Computed Young's modulus, elastic constant C11 and elastic constant C33 of crystals that contain nickel

What you see in the table are the Young's modulus, elastic constant C11 and elastic constant C33 of 10 crystals that contain nickel, calculated with PET-OMat-S using UPET 0.3.1.

```
crystal      structure  Young's modulus (GPa)  C11 (GPa)  C33 (GPa)
NiAgAsI            R3m                   36.9      76.10        105
Ni2CuAuSn2       P-3m1                   48.4     161.11        180
GdCo3Ni2        P6/mmm                  152.7     206.45        242
TiNiRuSi2        I-4m2                  161.5     220.43        306
MnFeCo3Ni3       P-4m2                  210.4     223.35        225
Fe5Co6NiPt2       P4mm                  187.2     233.10        216
AlNiPt            P3m1                  160.0     243.56        334
CoNiPd2           P3m1                  161.6     268.19        291
FeNi5            P-3m1                  228.1     315.88        353
Co2NiMo2        I4/mmm                  165.5     367.61        297
```

The Young's modulus and the elastic constant C11 mostly go up together here. Where the Young's modulus is higher, the elastic constant C11 is usually higher too. Not every pair fits. For MnFeCo3Ni3 the Young's modulus is 210.4 GPa and for CoNiPd2 it is 161.6 GPa, so MnFeCo3Ni3 is ahead there. Its elastic constant C11, however, is lower: 223.35 GPa for MnFeCo3Ni3, 268.19 GPa for CoNiPd2. For the 3 crystals that contain iron, the Young's modulus averages 208.6 GPa, compared with 126.7 GPa for the remaining ones.